Below are 9 point defects in crystals that contain strontium with their distance to the site's neighbours and gap between filled and empty levels. The values were calculated with r2SCAN, using the unnamed plane-wave code.

| crystal | crystal structure | defect | mean distance to neighbours (Å) | gap between filled and empty levels (eV) |
|---|---|---|---|---|
| SrMoO4 | I4_1/a | Ba-doped, cell of 48 atoms | 2.7009 | 4.2 |
| Ba3SrTa2O9 | P6_3/m | N-doped, cell of 30 atoms | 2.1820 | 1.2 |
| SrTe | rock salt | Hg-doped, cell of 32 atoms | 3.2372 | 0.9 |
| SrZrO3 | Pnma | 8.33% P | 2.5497 | 0.7 |
| Sr6AlGaN6 | P-6 | C-doped, cell of 28 atoms | 1.9528 | 0.5 |
| SrRuP2O8 | C2/m | 3.12% N | 1.6667 | 0.5 |
| Sr2TaGaO6 | I4/m | F-doped, cell of 30 atoms | 2.1480 | 0.4 |
| Sr3MoO6 | P2_1/c | P-doped, cell of 40 atoms | 1.7045 | 0.2 |
| Sr2Ti3O8 | C2/m | Sc-doped, cell of 26 atoms | 2.1094 | 0.0 |

Ba-doped SrMoO4 has the largest gap between filled and empty levels in the table (4.2 eV). The smallest gap between filled and empty levels belongs to Sc-doped Sr2Ti3O8 (0.0 eV). As a tendency, a larger distance to the site's neighbours goes with a larger gap between filled and empty levels. Not every pair follows the tendency. Sc-doped Sr2Ti3O8 has a larger distance to the site's neighbours than SrRuP2O8 with 3.12% N (2.1094 Å against 1.6667 Å), yet its gap between filled and empty levels of 0.0 eV is smaller than the 0.5 eV of SrRuP2O8 with 3.12% N.